The formation energy, density and lattice parameter a of 9 crystals of space group C222 that contain platinum were computed at the PET-OMat-S level with UPET 0.3.1. The table below collects the results. The column for mean atomic mass was derived from the chemical formula, not calculated.

\begin{tabular}{lrrrr}
\hline
crystal & formation energy (eV/atom) & mean atomic mass (u) & density (g/cm³) & a (Å) \\
\hline
PdPtSn8 & -0.26 & 125.12 & 8.347 & 6.5328 \\
ZnPtSn8 & -0.12 & 121.01 & 7.848 & 6.5595 \\
Hf2CoPt3Si4 & -0.76 & 111.35 & 12.101 & 5.4431 \\
AuPtGe8 & 0.00 & 97.31 & 8.479 & 5.9986 \\
Ga8AgPt & -0.13 & 86.07 & 7.558 & 5.6970 \\
V2Zn5Pt & -0.08 & 77.98 & 8.929 & 5.6801 \\
Zr2Ni2PtRuSi4 & -0.81 & 70.83 & 7.927 & 5.4177 \\
TiAl8Pt3 & -0.50 & 70.75 & 6.913 & 5.2819 \\
Al8Cu3Pt & -0.28 & 50.13 & 5.423 & 5.0293 \\
\hline
\end{tabular}

Crystals with a larger lattice parameter a mostly had a higher mean atomic mass as well. Against this tendency, the mean atomic mass of Ga8AgPt (86.07 u) was lower than that of Hf2CoPt3Si4 (111.35 u), even though its lattice parameter a was larger (5.6970 Å against 5.4431 Å). Although Hf2CoPt3Si4 and Zr2Ni2PtRuSi4 were nearly matched in lattice parameter a (5.4431 Å against 5.4177 Å), the mean atomic mass came out at 111.35 u for Hf2CoPt3Si4 and 70.83 u for Zr2Ni2PtRuSi4. The calculated lattice parameter a was largest for ZnPtSn8 (6.5595 Å) and smallest for Al8Cu3Pt (5.0293 Å).